The transverse speed of sound and elastic constant C44 of crystals of space group P3m1

Calculations with PBEsol in the unnamed plane-wave code gave the transverse speed of sound and elastic constant C44 of 11 crystals of space group P3m1. These values are collected in the table. Mean atomic mass depends only on the formula. It is not a result of the calculations.

| crystal | mean atomic mass (u) | transverse speed of sound (km/s) | C44 (GPa) |
|---|---|---|---|
| Al3CoAg | 50 | 3.668 | 73 |
| Al3CoCu | 41 | 4.235 | 85 |
| NbGaN2 | 48 | 3.075 | 39 |
| Hg6Te3Se2S | 148 | 1.288 | 11 |
| AlInAsP | 62 | 2.803 | 27 |
| Al2In4As5P | 77 | 2.477 | 24 |
| GaB3As4 | 50 | 3.808 | 71 |
| CdSn2Se2S | 90 | 2.003 | 31 |
| WMoGeC | 91 | 3.701 | 214 |
| Mg2CdHgTe4 | 109 | 1.517 | 10 |
| TaSiN2 | 59 | 3.841 | 123 |

In elastic constant C44, WMoGeC leads the table with 214 GPa. Mg2CdHgTe4 comes last with 10 GPa. Crystals with a higher elastic constant C44 mostly have a higher transverse speed of sound as well. WMoGeC is an exception. Its elastic constant C44 is higher than that of Al3CoCu, 214 GPa against 85 GPa. Yet its transverse speed of sound is lower, 3.701 km/s against 4.235 km/s.